Results for crystals of space group I-4 that contain sulfur: lattice parameter a and band gap

The following table contains calculated values of the lattice parameter a and band gap for 13 crystals of space group I-4 that contain sulfur. The calculations were performed in SIESTA 5.4.2 with LDA.

```
crystal     a (Å)  band gap (eV)
ZnAlCdAgS4  5.586           1.67
LiCdPS4     5.771           2.57
LiZnPS4     5.599           2.39
In2CuAgS4   5.569           0.25
CuAg2PS4    5.493           1.21
ZnAg2GeS4   5.605           0.84
Al2CuAgS4   5.393           1.95
AlGaCu2S4   5.247           1.52
Cu2ZnSnS4   5.333           0.27
Li2CuPS4    5.423           2.03
In2AgAuS4   5.739           0.00
CuAu2PS4    5.441           0.51
LiGeBS4     5.447           2.28
```

No clear relation between band gap and lattice parameter a is apparent in this table. It should be noted that LDA generally gives band gaps below the measured ones.